Listed below are 9 crystals of three elements with their bulk modulus and minimum direct gap, all calculated in Quantum ESPRESSO with PBE.

```
crystal                    bulk modulus (GPa)  minimum direct gap (eV)
MgZnO2 (P4/mmm)                         159.0                     2.66
KNbO3 (R3m)                             100.3                     3.36
LiBF4 (P-43m)                            38.4                     8.94
Ba3Se2S (P-6m2)                          35.5                     2.29
TiTl2F6 (P-3m1)                          22.7                     4.24
Cs3NbO8 (I-42m)                          24.1                     3.02
LuBiO3 (P3m1)                           134.1                     1.84
Y2ZnSe4 (spinel)                         55.4                     0.25
LiPbI3 (cubic perovskite)                15.0                     1.42
```

The bulk modulus ranges from 15.0 GPa for LiPbI3 to 159.0 GPa for MgZnO2. Sorting the table by bulk modulus leaves the minimum direct gap without a clear pattern. The 4 crystals that contain oxygen have a mean bulk modulus of 104.4 GPa. The others average 33.4 GPa.